Calculated degrees of spin polarisation near the Fermi level of crystals of space group P4mm

The degrees of spin polarisation near the Fermi level given here for 12 crystals of space group P4mm come from PBE calculations in SIESTA. The crystal structures were relaxed beforehand with PBEsol. Unlike the other columns, the mean atomic mass comes from the formula alone.

| crystal | mean atomic mass (u) | degree of spin polarisation (%) |
|---|---|---|
| MnFePdPt | 103.1 | 49.4 |
| Al3CoNiRh | 50.2 | 15.5 |
| CoNiAs2O6 | 36.3 | 41.8 |
| MnFeCoPt | 91.2 | 53.1 |
| Fe2Pd3Pt3 | 127.0 | 39.5 |
| Fe2Co3Ni3 | 58.1 | 57.1 |
| TiCuAgW | 100.8 | 6.3 |
| Fe2Co3Pd3 | 76.0 | 56.5 |
| Fe2Co3Pt3 | 109.2 | 43.4 |
| MnFeCo3Ni3 | 58.0 | 8.2 |
| FeCo3Ni3Ge | 60.2 | 42.2 |
| BaCaMn2Bi4 | 140.4 | 14.0 |

Knowing the degree of spin polarisation near the Fermi level says little here about the mean atomic mass. The degree of spin polarisation near the Fermi level ranges from 6.3 % for TiCuAgW to 57.1 % for Fe2Co3Ni3. In the series Fe2Co3Ni3 57.1 %, Fe2Co3Pd3 56.5 %, Fe2Co3Pt3 43.4 %, one element moves down its group and the degree of spin polarisation near the Fermi level falls at each step.